Computed density of states near the Fermi level and work function for films with (11-20) faces

We ran vdW-DF-cx calculations in SIESTA 5.4.2 for 16 films with (11-20) faces. The table shows the resulting density of states near the Fermi level and work function. Before the calculations, the structures were relaxed with PBEsol.

| crystal | crystal structure | film | DOS within 0.2 eV of the Fermi level (states/eV per atom) | work function (eV) |
|---|---|---|---|---|
| Mn2ZnO6(11-20) | P-31m | 9.6 Å | 0.4 | 6.377 |
| NiPt(11-20) | WC type | 8.0 Å | 1.6 | 5.003 |
| TiNiSi4(11-20) | R-3m | 5.5 Å | 0.6 | 4.545 |
| CoNiRu(11-20) | P3m1 | 6.4 Å | 1.5 | 4.243 |
| CoRh(11-20) | WC type | 7.9 Å | 1.7 | 4.232 |
| Ta6SiAs2P3(11-20) | – | 10 Å, Si at the surface | 0.5 | 4.190 |
| Al3Ni(11-20) | R-3m | 7.0 Å | 0.5 | 4.062 |
| AlCu(11-20) | WC type | 9.7 Å | 0.3 | 3.959 |
| HfWN2(11-20) | P-6m2 | 7.3 Å | 0.6 | 3.942 |
| InAg(11-20) | WC type | 9.5 Å | 0.3 | 3.909 |
| Hf2TaSi3C6(11-20) | – | 10 Å, Ta at the surface | 0.2 | 3.664 |
| Ti2SeS(11-20) | P-6m2 | 8.2 Å | 0.8 | 3.562 |
| ZrHfN2(11-20) | P-6m2 | 9.4 Å | 0.5 | 3.276 |
| TiNb4AlC2(11-20) | P-6m2 | 7.7 Å | 0.8 | 3.190 |
| Ba2AuPtAs2(11-20) | P-6m2 | 6.6 Å | 0.7 | 3.147 |
| HfTiCN(11-20) | R3m | 9.4 Å | 0.4 | 3.071 |

In this set, the work function does not follow the density of states near the Fermi level in any clear way. For the 4 crystals that contain nickel, the density of states near the Fermi level averages 1.1 states/eV per atom. The remaining crystals average 0.6 states/eV per atom. The density of states near the Fermi level is highest for CoRh(11-20), with 1.7 states/eV per atom, and lowest for Hf2TaSi3C6(11-20), with 0.2 states/eV per atom.